Calculated values of the gap between filled and empty levels and maximum atomic spin moment for 7 point defects in crystals that contain indium are summarized below. The calculations used LAK as implemented in VASP. Relaxation of the crystal structures had been carried out earlier, with PBE.

| crystal | crystal structure | defect | gap between filled and empty levels (eV) | max. spin moment of an atom (μB) |
|---|---|---|---|---|
| Al2Ga3InP6 | P3m1 | P vacancy (site 3 of 6), cell of 35 atoms | 0.00 | 0.16 |
| AlGaInN3 | Cm | Cd-doped, cell of 36 atoms | 0.00 | 0.21 |
| AlInCdO4 | R3m | Ag-doped, cell of 28 atoms | 0.00 | 0.31 |
| Ba4In2Te2S5 | P4/mbm | In vacancy, cell of 25 atoms | 0.51 | 0.43 |
| CrInH2O4 | Pm | H interstitial, cell of 33 atoms | 0.00 | 3.25 |
| Al3In2SbAs4 | R3m | Sb interstitial, cell of 31 atoms | 0.03 | 0.23 |
| InSb | zinc blende | Sb-on-In antisite, cell of 32 atoms | 0.05 | 0.01 |

The maximum atomic spin moment ranges from 0.01 μB for the Sb-on-In antisite in InSb to 3.25 μB for the H interstitial in CrInH2O4. The maximum atomic spin moment does not follow the gap between filled and empty levels in any evident way here.